Calculated electron affinity, ionisation energy and band gap for films with (11-20) faces

This entry covers 13 films with (11-20) faces. Their electron affinity, ionisation energy and band gap come from PBE calculations run in GPAW. All calculations start from structures that had already been relaxed with PBEsol.

| crystal | crystal structure | film | electron affinity (eV) | ionisation energy (eV) | band gap (eV) |
|---|---|---|---|---|---|
| MgZnSe2(11-20) | P3m1 | 4.1 Å | 3.3 | 6.208 | 2.934 |
| MgZnS2(11-20) | R3m | 7.8 Å | 3.3 | 6.242 | 2.901 |
| GaAlN2(11-20) | P3m1 | 4.7 Å | 3.8 | 5.452 | 1.651 |
| GaInAsP(11-20) | – | 8 Å, As at the surface | 3.7 | 5.210 | 1.472 |
| Ga2AsP(11-20) | P3m1 | 9.8 Å | 3.8 | 5.245 | 1.397 |
| ZnHgSe2(11-20) | P3m1 | 8.3 Å | 4.3 | 5.598 | 1.312 |
| MgCdSe2(11-20) | R-3m | 3.9 Å | 4.1 | 5.321 | 1.269 |
| GaIn2AsP2(11-20) | P3m1 | 8.2 Å | 3.9 | 5.128 | 1.228 |
| Al2PN(11-20) | P3m1 | 8.6 Å | 3.9 | 5.018 | 1.123 |
| GaTlAsP(11-20) | P3m1 | 8.2 Å | 4.1 | 5.053 | 0.993 |
| Ge2SnTe2Se(11-20) | P3m1 | 8.4 Å | 3.8 | 4.532 | 0.693 |
| LiSbTe2(11-20) | P-3m1 | 8.5 Å | 4.1 | 4.666 | 0.602 |
| HgSe(11-20) | wurtzite | 10.9 Å | 4.7 | 5.334 | 0.593 |

Crystals with a larger electron affinity mostly have a smaller band gap. ZnHgSe2(11-20) and Ge2SnTe2Se(11-20) go against this: ZnHgSe2(11-20) has an electron affinity of 4.3 eV and Ge2SnTe2Se(11-20) one of 3.8 eV, but the band gap is 1.312 eV for ZnHgSe2(11-20) and 0.693 eV for Ge2SnTe2Se(11-20), so that of ZnHgSe2(11-20) is larger. For the 3 crystals that contain zinc, the mean band gap is 2.382 eV, while the other crystals average 1.102 eV. The largest band gap belongs to MgZnSe2(11-20), and the smallest to HgSe(11-20).